## Data set on crystals of space group R3m, with band gaps

LDA (VWN) calculations in FLEUR gave the band gaps listed here for 9 crystals of space group R3m. Before these calculations, the structures had been relaxed with PBEsol. The mean atomic mass was derived from the formula alone.

```
crystal	band gap (eV)	mean atomic mass (u)
InAu2Sn2Pb	0.00	158.9
TaSiC2	0.00	58.3
HfSiC2	1.17	57.6
TiSiC2	1.20	25.0
ZrSiC2	0.93	35.8
ZnSnTeSe	0.00	97.7
YZnGaO4	2.30	41.1
VCu3Se3S	0.79	63.8
LaYCO	0.00	64.0
```

On the whole, a higher mean atomic mass went with a smaller band gap in this table. The comparison of HfSiC2 with ZrSiC2 ran the other way. With 57.6 u against 35.8 u, HfSiC2 had the higher mean atomic mass, yet its band gap of 1.17 eV was larger than the 0.93 eV of ZrSiC2.